For 9 crystals of space group C2, the table shows shear modulus, formation energy and minimum optical phonon frequency. These are results of PET-OMAD-S calculations run in UPET.

```
crystal      shear modulus (GPa)  formation energy (eV/atom)  min. optical phonon at Γ (cm⁻¹)
Cu2IN                      12.19                       0.300                            29.72
Hg6TeSe3S2                 13.21                      -0.178                            15.05
In2B2SbAs2P                46.93                       0.056                            74.94
Ta2Nb2Bi3As                52.26                       0.164                            41.07
HfTiSi2Ge2                 87.35                      -0.548                           115.61
TiNbSi3Ge                 109.09                      -0.612                           151.01
Ta3SiGe5                  110.69                      -0.358                           100.26
TiVSi3Ge                  110.70                      -0.541                           160.66
TiTaSi3Ge                 112.12                      -0.567                           138.91
```

On the whole, the minimum optical phonon frequency is higher where the shear modulus is higher. Hg6TeSe3S2 goes against this. Its shear modulus is higher than that of Cu2IN (13.21 GPa against 12.19 GPa), yet its minimum optical phonon frequency is lower (15.05 cm⁻¹ against 29.72 cm⁻¹). The shear modulus hardly differs between Ta3SiGe5 and TiVSi3Ge, 110.69 GPa and 110.70 GPa. Their minimum optical phonon frequency does: 100.26 cm⁻¹ and 160.66 cm⁻¹.

Some of these crystals exist only on paper. Calculations of this sort do not show whether they can all be made.